We report density of states near the Fermi level, mean nearest-neighbour distance and density of 9 crystals of space group Pmm2, all computed with PBE+D3(BJ) using VASP.

| crystal | DOS within 0.2 eV of the Fermi level (states/eV per atom) | mean nearest-neighbour distance (Å) | density (g/cm³) |
|---|---|---|---|
| Al2GaPN4 | 0.15 | 1.79 | 3.50 |
| GaAuSeS | 0.15 | 2.55 | 7.66 |
| MgSnI2O2 | 0.19 | 2.35 | 5.35 |
| InAgSeO | 0.23 | 2.28 | 5.32 |
| Ni2PBr2Cl | 0.37 | 2.34 | 4.71 |
| MgGeI2O2 | 0.37 | 2.27 | 5.11 |
| MgPbI2O2 | 0.47 | 2.43 | 6.00 |
| ZrMoPBr | 0.49 | 2.57 | 6.69 |
| ZrMoPI | 0.55 | 2.64 | 7.02 |

- Where the density is higher, the mean nearest-neighbour distance is usually larger too.
- The trend does not hold for GaAuSeS and ZrMoPBr: with a higher density (7.66 g/cm³ against 6.69 g/cm³), GaAuSeS has a smaller mean nearest-neighbour distance (2.55 Å against 2.57 Å).
- Along MgGeI2O2 5.11 g/cm³, MgSnI2O2 5.35 g/cm³, MgPbI2O2 6.00 g/cm³, each step down the group increases the density.
- Extremes of density: GaAuSeS at 7.66 g/cm³ and Al2GaPN4 at 3.50 g/cm³.

Whether every one of these crystals can be made is not shown by these calculations. Some exist only on paper.